### Minimum direct gap, electron affinity and ionisation energy of films that contain phosphorus

The table lists the minimum direct gap, electron affinity and ionisation energy of 11 films that contain phosphorus, calculated with RPBE in GPAW. Structural relaxation was done separately, with PBE.

| crystal | crystal structure | film | minimum direct gap (eV) | electron affinity (eV) | ionisation energy (eV) |
|---|---|---|---|---|---|
| AlIn2AsP2(11-20) | P3m1 | 4.2 Å | 2.1 | 3.279 | 5.3 |
| Al3Sb2P(100) | I-4m2 | 10.6 Å | 0.9 | 4.306 | 4.8 |
| Ge15P2N18(0001) | – | 8 Å, P at the surface | 1.0 | 4.487 | 5.4 |
| Al2PN(11-20) | R3m | 6.9 Å | 1.4 | 3.790 | 5.2 |
| Ga2AsP(110) | Pmc2_1 | 6.9 Å | 1.6 | 3.533 | 5.0 |
| Al2Ga2AsP3(010) | Cm | 9.8 Å | 1.9 | 3.835 | 5.5 |
| Ga3AsP2(010) | Imm2 | 11.8 Å | 1.4 | 3.978 | 5.1 |
| Ga2PN(11-20) | P3m1 | 7.1 Å | 1.1 | 4.163 | 5.3 |
| GaCuPCl(11-20) | R3m | 7.7 Å | 2.0 | 3.486 | 5.4 |
| Al5GaAs4P2(010) | Cm | 12.0 Å | 1.6 | 4.013 | 5.1 |
| Al3AsP2(100) | Pmn2_1 | 9.9 Å | 1.2 | 4.520 | 5.5 |

AlIn2AsP2(11-20) has the largest minimum direct gap in the table, 2.1 eV, and Al3Sb2P(100) the smallest, 0.9 eV. The minimum direct gap tends to be smaller where the electron affinity is larger. An exception: the electron affinity of Al5GaAs4P2(010) is larger than that of Al2PN(11-20) (4.013 eV against 3.790 eV), but its minimum direct gap is larger (1.6 eV against 1.4 eV). For the 3 crystals that contain nitrogen, the minimum direct gap averages 1.2 eV. For the remaining crystals it averages 1.6 eV. Similar electron affinity, different minimum direct gap: Al2PN(11-20) has 3.790 eV and 1.4 eV, Al2Ga2AsP3(010) has 3.835 eV and 1.9 eV.